**Films with (100) faces that contain tellurium, calculated electron affinity, ionisation energy and minimum direct gap**

Below are electron affinity, ionisation energy and minimum direct gap of 8 films with (100) faces that contain tellurium. We calculated them with VASP at the PBE level. The geometries come from an earlier relaxation with PBEsol.

| crystal | crystal structure | film | electron affinity (eV) | ionisation energy (eV) | minimum direct gap (eV) |
|---|---|---|---|---|---|
| Sc2GeTe4(100) | I-4m2 | 8.7 Å | 4.129 | 4.63 | 0.6 |
| KAgTe(100) | P4/nmm | 14.2 Å | 2.623 | 3.51 | 0.9 |
| Zn6Te5Se(100) | C2 | 19.1 Å | 3.661 | 5.16 | 1.5 |
| Cd4HgTe5(100) | Imm2 | 9.2 Å | 3.906 | 5.17 | 1.3 |
| Sc2GeTe3Se(100) | Imm2 | 14.3 Å | 4.248 | 4.62 | 0.5 |
| In2Te5(100) | I4/m | 12.0 Å | 4.346 | 5.36 | 1.1 |
| Ge2Sb2Te5(100) | P-1 | 10.2 Å | 4.259 | 4.45 | 0.4 |
| Cd2Pb3Te5(100) | C2/m | 12.8 Å | 4.129 | 4.82 | 1.0 |

On the whole, the ionisation energy is higher in crystals whose minimum direct gap is larger. Compare KAgTe(100) (minimum direct gap 0.9 eV, ionisation energy 3.51 eV) with Sc2GeTe3Se(100) (minimum direct gap 0.5 eV, ionisation energy 4.62 eV). Here the crystal with the larger minimum direct gap has the lower ionisation energy. The highest ionisation energy in the table belongs to In2Te5(100), at 5.36 eV. The lowest belongs to KAgTe(100), at 3.51 eV.